For 11 crystals that contain indium, the mean nearest-neighbour distance, formation energy and minimum direct gap were calculated with LDA using VASP, and the results are collected below. The mean atomic mass needs no calculation, since the formula alone fixes it.

```
crystal      structure  mean nearest-neighbour distance (Å)  formation energy (eV/atom)  mean atomic mass (u)  minimum direct gap (eV)
Al2In2SbAs3         Pm                                2.520                      -0.255                  78.8                    0.381
GaIn2P3           P3m1                                2.428                      -0.251                  65.4                    0.551
In2Te3              Cc                                2.755                      -0.246                 122.5                    0.366
ScGa2InO6           R3                                1.955                      -2.559                  39.5                    3.213
GaInCu2O4        P-3m1                                1.879                      -1.467                  47.0                    1.160
Sc2Al2InN5        C2/m                                2.105                      -1.473                  32.9                    1.502
ScInN2          P4/mmm                                2.258                      -1.099                  46.9                    0.974
Ga2In4As3P3         Cm                                2.466                      -0.236                  76.4                    0.215
YSc2InN4        P4/mmm                                2.254                      -1.609                  43.7                    0.508
LiInO2        P6_3/mmc                                1.859                      -1.934                  38.4                    1.966
GaIn3O6             R3                                2.030                      -1.989                  51.0                    1.622
```

The formation energy mostly falls as the minimum direct gap rises. It does not hold for GaInCu2O4 and YSc2InN4. Here the crystal with the larger minimum direct gap, GaInCu2O4 (1.160 eV against 0.508 eV), is also the one whose formation energy is higher (-1.467 eV/atom against -1.609 eV/atom). Looking at the formation energy, ScGa2InO6 is at the low end of the table with -2.559 eV/atom and Ga2In4As3P3 at the high end with -0.236 eV/atom.